Table of net spin moment per atom and surface energy for films with (110) faces

Calculations with PBEsol in VASP gave net spin moment per atom and surface energy for 12 films with (110) faces, as tabulated below.

| crystal | crystal structure | film | net moment per atom (μB) | surface energy (J/m²) |
|---|---|---|---|---|
| TaMn2Al(110) | Heusler | 4.2 Å | 0.806 | 2.609 |
| Fe2CoRh(110) | P4/mmm | 6.1 Å | 2.155 | 2.421 |
| FeCoNi2(110) | Pmmm | 4.0 Å | 1.437 | 2.380 |
| FeCoNiPt(110) | Pmm2 | 8.4 Å | 1.402 | 2.111 |
| ZrGaCo2(110) | Heusler | 6.3 Å | 0.000 | 1.986 |
| Mn2NiPd(110) | P4/mmm | 4.1 Å | 2.233 | 1.837 |
| CoNiPd2(110) | Pmm2 | 4.3 Å | 0.814 | 1.826 |
| MnCo2Sb(110) | Heusler | 8.4 Å | 1.297 | 1.566 |
| MnInNi2(110) | Heusler | 4.2 Å | 1.135 | 1.529 |
| LiMnPd2(110) | Heusler | 6.4 Å | 1.126 | 1.462 |
| EuO(110) | rock salt | 8.8 Å | 3.497 | 1.253 |
| MgVO3(110) | Cmcm | 14.0 Å | 0.200 | 1.202 |

In this table, surface energy and net spin moment per atom show no clear relation.